## Crystals that contain chromium: density of states near the Fermi level and net spin moment per atom

Listed below are 8 crystals that contain chromium with their density of states near the Fermi level and net spin moment per atom, as calculated with PBE+D3(BJ) in VASP.

| crystal | structure | DOS within 0.2 eV of the Fermi level (states/eV per atom) | net moment per atom (μB) |
|---|---|---|---|
| CrWAs2Cl2 | P-6m2 | 0.73 | 0.08 |
| CrMoGe2Te6 | R3 | 0.35 | 0.52 |
| NbCrS4 | Cm | 0.50 | 0.08 |
| VCrS4 | P-6m2 | 0.37 | 0.10 |
| Cr2MoS6 | C2/m | 0.50 | 0.27 |
| CrNiO4 | C2/m | 0.43 | 0.33 |
| MgCrPCl | R3m | 0.36 | 1.00 |
| Cr4Te3Se | P4mm | 0.75 | 0.17 |

For the 3 crystals that contain sulfur, the mean net spin moment per atom came to 0.15 μB. The remaining crystals averaged 0.42 μB. The crystals with the higher density of states near the Fermi level generally had the smaller net spin moment per atom. The tendency did not hold for Cr4Te3Se and NbCrS4. With a higher density of states near the Fermi level (0.75 states/eV per atom against 0.50 states/eV per atom), Cr4Te3Se nevertheless had the larger net spin moment per atom of the two (0.17 μB against 0.08 μB). Cr2MoS6 and VCrS4 likewise did not follow the tendency: with 0.50 states/eV per atom against 0.37 states/eV per atom, Cr2MoS6 had the higher density of states near the Fermi level, while its net spin moment per atom was larger, at 0.27 μB against 0.10 μB for VCrS4.